Results for crystals that contain iron: degree of spin polarisation near the Fermi level and maximum atomic spin moment

This table holds the calculated degree of spin polarisation near the Fermi level and maximum atomic spin moment of 13 crystals that contain iron. The calculations were done in GPAW 26.7.0 at the PBEsol level. The column with the mean atomic mass needs no calculation, since the formula alone determines it.

| crystal | mean atomic mass (u) | degree of spin polarisation (%) | max. spin moment of an atom (μB) |
|---|---|---|---|
| Fe2CoPtB4 (Pm) | 51.12 | 50.12 | 1.055 |
| Fe3Sn2 (R-3m) | 80.99 | 11.12 | 2.028 |
| MnFeSn4 (I422) | 97.60 | 38.24 | 2.088 |
| Fe6PtGe (P4/mmm) | 75.35 | 8.24 | 2.279 |
| MgFeCuMo (P4mm) | 59.91 | 32.78 | 2.388 |
| InFe6Si (R-3m) | 59.75 | 29.06 | 2.412 |
| Fe3Co4Ni (Amm2) | 57.74 | 46.12 | 2.442 |
| Fe3CoNi2 (P3m1) | 57.31 | 54.81 | 2.617 |
| Fe3Ni2 (R-3m) | 56.98 | 61.86 | 2.621 |
| FeCo3Ni3Pt (P4mm) | 75.48 | 59.81 | 2.696 |
| Ga2FeTe4 (P-42m) | 100.81 | 68.44 | 2.974 |
| Fe2Pd5Pt (P4/mmm) | 104.86 | 46.89 | 3.202 |
| LaFe2RuO6 (R3) | 44.77 | 77.10 | 3.466 |

In most cases, the crystal with the larger maximum atomic spin moment also has the higher degree of spin polarisation near the Fermi level. This does not hold for InFe6Si and Fe2CoPtB4. The maximum atomic spin moment of InFe6Si is larger (2.412 μB against 1.055 μB), but its degree of spin polarisation near the Fermi level of 29.06 % is lower than the 50.12 % of Fe2CoPtB4. The highest degree of spin polarisation near the Fermi level in the table belongs to LaFe2RuO6, with 77.10 %, and the lowest to Fe6PtGe, with 8.24 %.